Computed density of states near the Fermi level, outward shift of the neighbours, defect formation energy and maximum shift of a host atom for point defects in crystals that contain niobium

The density of states near the Fermi level, outward shift of the neighbours, defect formation energy and maximum shift of a host atom of 6 point defects in crystals that contain niobium were calculated with LDA in Quantum ESPRESSO 7.5, and the results are collected in the following table.

```
crystal    crystal structure                                      defect  DOS within 0.4 eV of the Fermi level (states/eV per atom)  mean outward shift of neighbours (Å)  defect formation energy (eV)  max. shift of a host atom (Å)
HfTaNb2N4               Pmm2                Hf vacancy, cell of 31 atoms                                                        0.3                                  0.06                          3.28                            0.1
NbWO4                   Cmmm          Nb-on-W antisite, cell of 24 atoms                                                        0.4                                  0.04                         -2.04                            0.1
Nb2W2Mo               I4/mmm          W-on-Mo antisite, cell of 25 atoms                                                        0.5                                  0.01                          0.16                            0.0
Hf3Nb2Ga3           P6_3/mcm         Nb-on-Ga antisite, cell of 32 atoms                                                        0.6                                  0.00                          1.97                            0.3
Ti3NbSi4                Pmmm         Si-on-Nb antisite, cell of 32 atoms                                                        0.6                                 -0.02                          1.00                            0.2
Nb5Ge3                I4/mcm  Nb vacancy (4-fold site), cell of 31 atoms                                                        0.5                                 -0.22                          2.07                            0.2
```

Density of states near the Fermi level and outward shift of the neighbours are negatively correlated in this set: crystals whose density of states near the Fermi level is higher mostly have a smaller outward shift of the neighbours. The Nb-on-Ga antisite in Hf3Nb2Ga3 and the Nb vacancy in Nb5Ge3 run counter to this tendency. With 0.6 states/eV per atom, the Nb-on-Ga antisite in Hf3Nb2Ga3 has a higher density of states near the Fermi level than the Nb vacancy in Nb5Ge3 with 0.5 states/eV per atom, but a larger outward shift of the neighbours: 0.00 Å compared with -0.22 Å.